For 10 crystals of space group C2/m, VASP calculations at the revTPSS level give the band gaps shown below. The structures used here were relaxed with r2SCAN in advance. The mean atomic mass is not a calculated result. It follows from the formula.

```
crystal,band gap (eV),mean atomic mass (u)
Ta3NbC2,0.00,109.96
Hf4Ti4C5,0.00,74.27
Ni3Se4,0.00,70.28
CrPb2O5,1.74,68.30
Na6HgSn2,0.00,63.99
In2O3,1.00,55.53
TiAl6Mo,0.00,38.21
HfTi3O8,2.05,37.51
Ga2O3,2.40,37.49
Al2O3,4.76,20.39
```

Band gap falls at each step down the group: Al2O3 4.76 eV, Ga2O3 2.40 eV, In2O3 1.00 eV. By and large, the crystals with the higher mean atomic mass are those with the smaller band gap. Compare CrPb2O5 with TiAl6Mo. With 68.30 u, CrPb2O5 has the higher mean atomic mass (against 38.21 u), yet its band gap of 1.74 eV is larger than the 0.00 eV of TiAl6Mo. Mean band gap: 2.39 eV for the 5 crystals that contain oxygen, 0.00 eV for the rest. For TiAl6Mo and Ga2O3, mean atomic mass is nearly equal (38.21 u against 37.49 u), while band gap differs clearly (0.00 eV against 2.40 eV).